**Computed substitution energy, maximum atomic spin moment and density of states near the Fermi level for point defects in crystals that contain manganese**

The table lists substitution energy, maximum atomic spin moment and density of states near the Fermi level for 10 point defects in crystals that contain manganese, all calculated with PBEsol in GPAW.

```json
[
  {"crystal": "MnCuSb", "crystal structure": "I-4m2", "defect": "Bi-doped, cell of 24 atoms", "substitution energy (eV)": 0.601, "max. spin moment of an atom (μB)": 3.8, "DOS within 0.4 eV of the Fermi level (states/eV per atom)": 0.4},
  {"crystal": "MnTe", "crystal structure": "NiAs type", "defect": "Al-doped, cell of 36 atoms", "substitution energy (eV)": 0.042, "max. spin moment of an atom (μB)": 3.7, "DOS within 0.4 eV of the Fermi level (states/eV per atom)": 0.5},
  {"crystal": "MnAu", "crystal structure": "CsCl type", "defect": "Cu-doped, cell of 32 atoms", "substitution energy (eV)": -0.368, "max. spin moment of an atom (μB)": 3.7, "DOS within 0.4 eV of the Fermi level (states/eV per atom)": 0.6},
  {"crystal": "Mn2CoNiSb2", "crystal structure": "R3m", "defect": "Bi-doped, cell of 24 atoms", "substitution energy (eV)": 0.961, "max. spin moment of an atom (μB)": 3.3, "DOS within 0.4 eV of the Fermi level (states/eV per atom)": 0.4},
  {"crystal": "Mn6Ni16P7", "crystal structure": "Fm-3m", "defect": "C-doped, cell of 29 atoms", "substitution energy (eV)": 2.767, "max. spin moment of an atom (μB)": 3.3, "DOS within 0.4 eV of the Fermi level (states/eV per atom)": 0.6},
  {"crystal": "BaMn2As2", "crystal structure": "I4/mmm", "defect": "Y-doped, cell of 25 atoms", "substitution energy (eV)": 1.172, "max. spin moment of an atom (μB)": 3.2, "DOS within 0.4 eV of the Fermi level (states/eV per atom)": 0.7},
  {"crystal": "MnGaCo2", "crystal structure": "Heusler", "defect": "Cu-doped, cell of 32 atoms", "substitution energy (eV)": 0.876, "max. spin moment of an atom (μB)": 2.6, "DOS within 0.4 eV of the Fermi level (states/eV per atom)": 0.8},
  {"crystal": "Mn2Co21B6", "crystal structure": "Fm-3m", "defect": "Pd-doped, cell of 29 atoms", "substitution energy (eV)": 0.325, "max. spin moment of an atom (μB)": 2.4, "DOS within 0.4 eV of the Fermi level (states/eV per atom)": 1.1},
  {"crystal": "MnB2", "crystal structure": "P6/mmm", "defect": "Co-doped, cell of 24 atoms", "substitution energy (eV)": 1.162, "max. spin moment of an atom (μB)": 2.1, "DOS within 0.4 eV of the Fermi level (states/eV per atom)": 0.4},
  {"crystal": "MnGa4", "crystal structure": "Im-3m", "defect": "Sn-doped, cell of 30 atoms", "substitution energy (eV)": 0.634, "max. spin moment of an atom (μB)": 1.2, "DOS within 0.4 eV of the Fermi level (states/eV per atom)": 0.4}
]
```

The 3 crystals that contain cobalt have a mean density of states near the Fermi level of 0.8 states/eV per atom, the others one of 0.5 states/eV per atom. The density of states near the Fermi level does not follow the maximum atomic spin moment in any clear way across these crystals.